## Mean nearest-neighbour distance and surface energy of films that contain lead

Listed are 8 films that contain lead with their mean nearest-neighbour distance and surface energy, as calculated with PBE in VASP 6.6.1.

| crystal | crystal structure | film | mean nearest-neighbour distance (Å) | surface energy (J/m²) |
|---|---|---|---|---|
| CdPbTeSe(11-20) | R3m | 4.4 Å | 2.7063 | 0.10 |
| Mg3SnPb2Se6(010) | C2/m | 6.2 Å | 2.7440 | 0.52 |
| PbSe(001) | rock salt | 18.6 Å | 2.9372 | 0.16 |
| SnPb2SeS2(11-20) | P3m1 | 8.5 Å | 2.7304 | 0.20 |
| Pb5Te4Se(100) | C2/m | 19.8 Å | 3.0915 | 0.29 |
| GaIr2Pb(11-20) | P-6m2 | 3.9 Å | 2.5342 | 0.80 |
| CdPbTe2(11-20) | R-3m | 6.7 Å | 2.9416 | 0.33 |
| PbCO3(010) | Pnma | 5.2 Å | 1.5131 | 0.31 |

Across these crystals, the surface energy gives no clear indication of the mean nearest-neighbour distance. The surface energy is highest for GaIr2Pb(11-20), at 0.80 J/m², and lowest for CdPbTeSe(11-20), at 0.10 J/m². Separating the 5 crystals that contain selenium gives a mean surface energy of 0.25 J/m² for them and 0.48 J/m² for the rest.